## Crystals that contain nitrogen: effective hole mass, effective electron mass and band gap

We report here the effective hole mass, effective electron mass and band gap of 6 crystals that contain nitrogen, each calculated with LDA in Quantum ESPRESSO 7.5. For the geometries, we relied on an earlier relaxation with PBEsol.

```json
[
  {"crystal": "AlN", "structure": "Pa-3", "hole mass (mₑ)": 0.77, "electron mass (mₑ)": 0.2, "band gap (eV)": 2.25},
  {"crystal": "Ge2N2O", "structure": "Cmc2_1", "hole mass (mₑ)": 1.51, "electron mass (mₑ)": 0.3, "band gap (eV)": 2.76},
  {"crystal": "PtAsN", "structure": "P2_13", "hole mass (mₑ)": 0.41, "electron mass (mₑ)": 0.3, "band gap (eV)": 0.80},
  {"crystal": "SrCN2", "structure": "R-3m", "hole mass (mₑ)": 0.86, "electron mass (mₑ)": 0.6, "band gap (eV)": 2.95},
  {"crystal": "RbN3", "structure": "P4/mmm", "hole mass (mₑ)": 2.05, "electron mass (mₑ)": 0.6, "band gap (eV)": 3.59},
  {"crystal": "PtN2", "structure": "Pa-3", "hole mass (mₑ)": 0.28, "electron mass (mₑ)": 0.8, "band gap (eV)": 1.66}
]
```

Across the table, effective hole mass and band gap broadly rise together. One departure from this trend involves Ge2N2O and SrCN2: although the effective hole mass of Ge2N2O is larger (1.51 mₑ versus 0.86 mₑ), its band gap, 2.76 eV, is smaller than that of SrCN2, 2.95 eV. Of all entries, RbN3 has the largest band gap (3.59 eV) and PtAsN the smallest (0.80 eV). With LDA, calculated band gaps usually fall below the measured values.